With PBE in VASP 6.6.1, the maximum shift of a host atom and outward shift of the neighbours were calculated for 10 silicon vacancies in crystals that contain carbon. The results are listed in the table.

| crystal | crystal structure | defect | max. shift of a host atom (Å) | mean outward shift of neighbours (Å) |
|---|---|---|---|---|
| SnGeSiC | P-4m2 | Si vacancy, cell of 31 atoms | 1.86 | 0.09 |
| Si4GeC3 | Cm | Si vacancy (site 1 of 4), cell of 31 atoms | 1.73 | 0.02 |
| HfTiSi2C4 | P3m1 | Si vacancy (site 2 of 2), cell of 31 atoms | 1.13 | 0.51 |
| Si3Ge2Sn2C3 | P3m1 | Si vacancy (site 3 of 3), cell of 29 atoms | 1.00 | 1.00 |
| Si3C | P-4m2 | Si vacancy (next to 4 Si), cell of 31 atoms | 0.43 | -0.24 |
| Si4SnC5 | P3m1 | Si vacancy (site 2 of 4), cell of 29 atoms | 0.40 | 0.35 |
| Si2C | Imm2 | Si vacancy (next to 4 Si), cell of 29 atoms | 0.39 | -0.18 |
| NbSiC2 | P6_3mc | Si vacancy, cell of 31 atoms | 0.26 | 0.21 |
| ZrSi5C6 | R3 | Si vacancy (site 3 of 3), cell of 23 atoms | 0.16 | 0.11 |
| Ta3NbSiC3 | Immm | Si vacancy, cell of 31 atoms | 0.15 | -0.12 |

Between maximum shift of a host atom and outward shift of the neighbours, no clear connection appears in this table. At the top of the range in outward shift of the neighbours stands the Si vacancy in Si3Ge2Sn2C3, with 1.00 Å. At the bottom stands the Si vacancy in Si3C, with -0.24 Å.